Crystals that contain platinum: volume per atom and formation energy

We look at the volume per atom and formation energy of 16 crystals that contain platinum. The numbers are calculated, not measured. The method is PBE, and the program is GPAW 26.7.0.

```json
[
  {"crystal": "Nb6AuPt", "structure": "Pm-3", "volume per atom (Å³)": 17.645, "formation energy (eV/atom)": -0.26},
  {"crystal": "AlAgPt2W12", "structure": "P2/m", "volume per atom (Å³)": 15.937, "formation energy (eV/atom)": 0.13},
  {"crystal": "BaPtAs", "structure": "P2_13", "volume per atom (Å³)": 26.470, "formation energy (eV/atom)": -0.98},
  {"crystal": "Pt6Si2Ge", "structure": "P-62m", "volume per atom (Å³)": 15.257, "formation energy (eV/atom)": -0.50},
  {"crystal": "ZnCdPt2F12", "structure": "P-1", "volume per atom (Å³)": 14.045, "formation energy (eV/atom)": -1.70},
  {"crystal": "Fe2NiPt", "structure": "Pmmm", "volume per atom (Å³)": 12.782, "formation energy (eV/atom)": -0.14},
  {"crystal": "FePtSi2", "structure": "P2_1", "volume per atom (Å³)": 12.771, "formation energy (eV/atom)": -0.40},
  {"crystal": "TaFeNiPt", "structure": "P4mm", "volume per atom (Å³)": 14.184, "formation energy (eV/atom)": -0.23},
  {"crystal": "Pt5IrSiGe2", "structure": "Pm", "volume per atom (Å³)": 15.543, "formation energy (eV/atom)": -0.37},
  {"crystal": "ZnGa8Pt", "structure": "C222", "volume per atom (Å³)": 18.703, "formation energy (eV/atom)": -0.14},
  {"crystal": "Zn3Ga2Pt3", "structure": "Pmm2", "volume per atom (Å³)": 15.158, "formation energy (eV/atom)": -0.37},
  {"crystal": "Fe2NiPtB2", "structure": "Fmm2", "volume per atom (Å³)": 9.990, "formation energy (eV/atom)": -0.16},
  {"crystal": "TiPt3", "structure": "Cu3Au type", "volume per atom (Å³)": 15.380, "formation energy (eV/atom)": -0.84},
  {"crystal": "NiPtGe2", "structure": "Pmn2_1", "volume per atom (Å³)": 15.398, "formation energy (eV/atom)": -0.38},
  {"crystal": "Ti2AlPt2P", "structure": "R3m", "volume per atom (Å³)": 17.459, "formation energy (eV/atom)": -0.87},
  {"crystal": "MnFeNi9Pt", "structure": "P4mm", "volume per atom (Å³)": 11.597, "formation energy (eV/atom)": -0.08}
]
```

For these crystals, the formation energy and the volume per atom appear unrelated.